# Films that contain silicon and their calculated band gap, ionisation energy and electron affinity

Calculations with PBE+D3(BJ) in VASP 6.6.1 provide the band gap, ionisation energy and electron affinity of the 6 films that contain silicon compiled below. Structural relaxation preceded the calculations and was carried out with LDA.

| crystal | crystal structure | film | band gap (eV) | ionisation energy (eV) | electron affinity (eV) |
|---|---|---|---|---|---|
| SiGeSn2(11-20) | R3m | 8.4 Å, H-capped | 0.802 | 4.48 | 3.68 |
| MgSiO3(10-11) | R-3 | 11.7 Å | 3.421 | 5.50 | 2.08 |
| Si2GeN4(010) | P2_1/m | 4.4 Å | 0.730 | 5.84 | 5.11 |
| SiGe3(10-10) | P6_3mc | 3.4 Å, H-capped | 1.762 | 4.84 | 3.08 |
| SiGe2C(11-20) | R3m | 3.5 Å | 0.712 | 4.84 | 4.13 |
| SiC(110) | zinc blende | 4.6 Å, H-capped | 2.677 | 5.24 | 2.56 |

Among the entries, the largest band gap belongs to MgSiO3(10-11), at 3.421 eV, and the smallest to SiGe2C(11-20), at 0.712 eV. Across the table, band gap and electron affinity tend to run in opposite directions: crystals with a larger band gap mostly have a smaller electron affinity. Comparing Si2GeN4(010) with SiGe2C(11-20) gives a counterexample. The band gap of Si2GeN4(010) (0.730 eV) exceeds that of SiGe2C(11-20) (0.712 eV), while the electron affinity of Si2GeN4(010) (5.11 eV) is larger than that of SiGe2C(11-20) (4.13 eV).